Volume per atom and effective hole mass for crystals that contain aluminium

The volume per atom and effective hole mass given here for 11 crystals that contain aluminium come from HSE06 calculations in VASP 6.6.1.

| crystal | structure | volume per atom (Å³) | hole mass (mₑ) |
|---|---|---|---|
| LaYAl2O6 | P4/mmm | 10.348 | 0.941 |
| ZnAlCdAgS4 | I-4 | 21.939 | 0.706 |
| MgZrAlIr | F-43m | 16.414 | 0.561 |
| AlN | rock salt | 8.187 | 0.558 |
| AlCd2CuSe4 | I-4 | 25.219 | 0.374 |
| AlInP2 | P3m1 | 22.919 | 0.327 |
| AlGaCu2Te4 | Pc | 27.636 | 0.262 |
| Mg2ZnAl3Sb3Te3 | Cm | 30.664 | 0.230 |
| ZnAlSbSe | R3m | 26.391 | 0.226 |
| AlCdSbSe | R3m | 29.038 | 0.215 |
| AlInAs2 | P3m1 | 25.516 | 0.202 |

The effective hole mass ranges from 0.202 mₑ for AlInAs2 to 0.941 mₑ for LaYAl2O6. The volume per atom mostly falls as the effective hole mass rises, being smaller in crystals whose effective hole mass is larger. Mg2ZnAl3Sb3Te3 is an exception: its effective hole mass is larger than that of AlInAs2 (0.230 mₑ against 0.202 mₑ), yet its volume per atom is larger (30.664 Å³ against 25.516 Å³).